Here we collect 11 crystals of space group I4/mmm that contain copper and their elastic constant C11, elastic constant C44 and density. Every value was calculated with SevenNet-l3i5, using SevenNet 0.13.0.

\begin{tabular}{lrrr}
\hline
crystal & C11 (GPa) & C44 (GPa) & density (g/cm³) \\
\hline
Al2Co2Cu & 203 & 79 & 6.3 \\
Na2CuO2 & 62 & 16 & 3.3 \\
Ce2CuO4 & 230 & 19 & 7.2 \\
Zn2CuO3 & 259 & 69 & 6.8 \\
Al10CuPt4 & 141 & 21 & 7.1 \\
CoCu2 & 297 & 88 & 8.9 \\
Co4Cu3Ag & 207 & 97 & 9.0 \\
AlCu2 & 112 & 57 & 6.7 \\
Co2NiCu & 286 & 123 & 9.0 \\
Mg3Cu2O5 & 274 & 84 & 4.9 \\
Co2Cu & 328 & 114 & 8.8 \\
\hline
\end{tabular}

The highest elastic constant C44 in the table belongs to Co2NiCu (123 GPa), the lowest elastic constant C44 to Na2CuO2 (16 GPa). On the whole, the elastic constant C44 and the elastic constant C11 go up together: a higher elastic constant C44 tends to come with a higher elastic constant C11. Al2Co2Cu and Ce2CuO4 do not follow this. The elastic constant C44 of Al2Co2Cu is higher (79 GPa versus 19 GPa), but its elastic constant C11 of 203 GPa is lower than the 230 GPa of Ce2CuO4. Looking at the 5 crystals that contain cobalt, their elastic constant C44 averages 100 GPa. The other crystals average 44 GPa.